This table lists 14 point defects in crystals that contain oxygen together with their maximum atomic spin moment and gap between filled and empty levels, each computed with PBE as implemented in CP2K 2026.2. The calculations employ structures relaxed in advance with LDA.

<table>
<tr><th>crystal</th><th>crystal structure</th><th>defect</th><th>max. spin moment of an atom (μB)</th><th>gap between filled and empty levels (eV)</th></tr>
<tr><td>La2AlGaO6</td><td>C2/m</td><td>Ga vacancy, cell of 39 atoms</td><td>0.315</td><td>0.000</td></tr>
<tr><td>Ba2Sr2RuMoO8</td><td>Amm2</td><td>Ba vacancy (site 2 of 2), cell of 27 atoms</td><td>0.000</td><td>0.000</td></tr>
<tr><td>AlGa2InO6</td><td>R3</td><td>In vacancy, cell of 39 atoms</td><td>0.511</td><td>0.000</td></tr>
<tr><td>MgZnO2</td><td>P-4m2</td><td>Zn vacancy, cell of 31 atoms</td><td>0.343</td><td>0.000</td></tr>
<tr><td>Zn2GeSnO6</td><td>R3</td><td>25% Li</td><td>0.120</td><td>0.000</td></tr>
<tr><td>ScAlGaInO6</td><td>R3</td><td>Zn-doped, cell of 40 atoms</td><td>0.144</td><td>0.000</td></tr>
<tr><td>NbAlO4</td><td>Cmmm</td><td>As-doped, cell of 24 atoms</td><td>0.797</td><td>0.293</td></tr>
<tr><td>CaHf2O5</td><td>Cmcm</td><td>H-doped, cell of 32 atoms</td><td>0.251</td><td>0.296</td></tr>
<tr><td>ScAlO3</td><td>R3c</td><td>Sn-doped, cell of 40 atoms</td><td>0.607</td><td>0.414</td></tr>
<tr><td>LaTaO4</td><td>Cmc2_1</td><td>La vacancy, cell of 23 atoms</td><td>0.460</td><td>0.491</td></tr>
<tr><td>WO3</td><td>P-42_1m</td><td>O interstitial, cell of 33 atoms</td><td>1.837</td><td>0.626</td></tr>
<tr><td>HfMnO3</td><td>R3c</td><td>Cu interstitial, cell of 41 atoms</td><td>4.630</td><td>0.630</td></tr>
<tr><td>ZrGeO4</td><td>F222</td><td>As-doped, +1.5% biaxial strain in the (110) plane, cell of 30 atoms</td><td>0.857</td><td>0.828</td></tr>
<tr><td>LiAlC2O6</td><td>R-3</td><td>N-doped, cell of 40 atoms</td><td>0.898</td><td>1.648</td></tr>
</table>

On the whole, the data show a positive tendency, with a larger gap between filled and empty levels mostly found alongside a larger maximum atomic spin moment. Comparing the In vacancy in AlGa2InO6 with H-doped CaHf2O5 illustrates a departure from the trend. With a maximum atomic spin moment of 0.511 μB against 0.251 μB, the In vacancy in AlGa2InO6 might be expected to follow the pattern, yet its gap between filled and empty levels of 0.000 eV is smaller than the 0.296 eV found for H-doped CaHf2O5.